Using PBE in VASP 6.6.1, I worked out the work function, density of states near the Fermi level and mean nearest-neighbour distance for 12 films with (11-20) faces, and these calculated values make up the table below.

```
crystal         crystal structure                   film  work function (eV)  DOS within 0.2 eV of the Fermi level (states/eV per atom)  mean nearest-neighbour distance (Å)
Ta2AsP(11-20)               P-6m2                  5.0 Å                4.45                                                       0.56                                2.549
TiNbN2(11-20)                P3m1                  8.0 Å                3.52                                                       0.60                                1.956
PdRuSi4(11-20)               R-3m                  6.0 Å                4.64                                                       0.46                                2.418
Ni2AsI(11-20)                   –  8 Å, I at the surface                4.62                                                       0.63                                2.406
InAg(11-20)                  P3m1                  6.5 Å                4.09                                                       0.38                                2.877
Lu(11-20)                     hcp                 10.5 Å                3.09                                                       1.84                                3.340
CoAg(11-20)               WC type                  4.1 Å                4.32                                                       0.97                                2.477
TiCu(11-20)               WC type                  5.4 Å                3.28                                                       1.35                                2.492
YbTlSeS(11-20)                R3m                  6.3 Å                4.65                                                       0.63                                2.800
CaMg(11-20)                  R-3m                  7.4 Å                2.66                                                       1.10                                3.329
BaSi2(11-20)            CdI2 type                 10.2 Å                3.03                                                       0.32                                2.740
Re(11-20)                     hcp                  6.9 Å                4.64                                                       0.99                                2.578
```

Knowing the density of states near the Fermi level of a crystal in this table does not say much about its mean nearest-neighbour distance. The density of states near the Fermi level is highest for Lu(11-20), at 1.84 states/eV per atom, and lowest for BaSi2(11-20), at 0.32 states/eV per atom.